# Band gaps of crystals of space group P-4m2 that contain germanium

For 8 crystals of space group P-4m2 that contain germanium, the table gives band gaps. The values come from r2SCAN calculations run in the unnamed code. The calculations start from structures already relaxed with PBEsol. Unlike the other columns, the mean atomic mass needs no calculation beyond the formula.

| crystal | band gap (eV) | mean atomic mass (u) |
|---|---|---|
| NiPd2RuGe2 | 0.0 | 86.31 |
| SiGe2Pb | 0.0 | 95.14 |
| Hf4W2SiGeO16 | 0.0 | 59.93 |
| SiGeSn2 | 0.3 | 84.53 |
| SiGe3 | 0.6 | 61.49 |
| Hf4SiGeSn2O16 | 3.9 | 54.50 |
| Hf4Ti2SiGeO16 | 4.4 | 48.60 |
| Zr2Hf4SiGeO16 | 4.5 | 52.21 |

The mean band gap is 3.2 eV among the 4 crystals that contain oxygen and 0.2 eV among the others. As a rule, the entries with a larger band gap are those with a lower mean atomic mass. The trend does not hold for SiGeSn2 and Hf4W2SiGeO16. Although the band gap of SiGeSn2 is larger (0.3 eV versus 0.0 eV), its mean atomic mass is higher (84.53 u versus 59.93 u). Some of these crystals exist only on paper, and calculations like these cannot show which ones can be made.